On the net spin moment per atom and band gap of crystals that contain manganese

In this table you will find 10 crystals that contain manganese. I computed their net spin moment per atom and band gap with PBE, running GPAW 26.7.0. The crystal structures had been relaxed beforehand with a different method, rev-vdW-DF2. The mean atomic mass in the table is not a result of the calculations. It follows directly from the formula.

<table>
<tr><th>crystal</th><th>structure</th><th>net moment per atom (μB)</th><th>mean atomic mass (u)</th><th>band gap (eV)</th></tr>
<tr><td>MnNiP2S6</td><td>C2</td><td>0.300</td><td>37</td><td>0.3</td></tr>
<tr><td>MnSnCl6</td><td>R3</td><td>0.625</td><td>48</td><td>1.1</td></tr>
<tr><td>MnI2</td><td>C2/m</td><td>0.000</td><td>103</td><td>1.2</td></tr>
<tr><td>Mn2As3P2Cl3</td><td>P31m</td><td>0.865</td><td>50</td><td>0.0</td></tr>
<tr><td>MnGeP2Se6</td><td>C2</td><td>0.500</td><td>66</td><td>0.5</td></tr>
<tr><td>Mn2As3P2Br3</td><td>P31m</td><td>0.864</td><td>64</td><td>0.0</td></tr>
<tr><td>Mn2As3P2Br2Cl</td><td>Cm</td><td>0.862</td><td>59</td><td>0.0</td></tr>
<tr><td>MnPtS4</td><td>P2/m</td><td>0.484</td><td>63</td><td>0.0</td></tr>
<tr><td>MnCl2</td><td>R-3m</td><td>0.000</td><td>42</td><td>2.0</td></tr>
<tr><td>Mn2As3P2BrCl2</td><td>Cm</td><td>0.861</td><td>55</td><td>0.0</td></tr>
</table>

Of the crystals in the table, 4 contain arsenic. Their mean net spin moment per atom is 0.863 μB, against 0.318 μB for the remaining ones. Where the net spin moment per atom is larger, the band gap is mostly smaller. Compare MnSnCl6 and MnNiP2S6. The net spin moment per atom is 0.625 μB for MnSnCl6 and 0.300 μB for MnNiP2S6, the band gap 1.1 eV and 0.3 eV. Here the crystal with the larger net spin moment per atom has the larger band gap, contrary to the trend.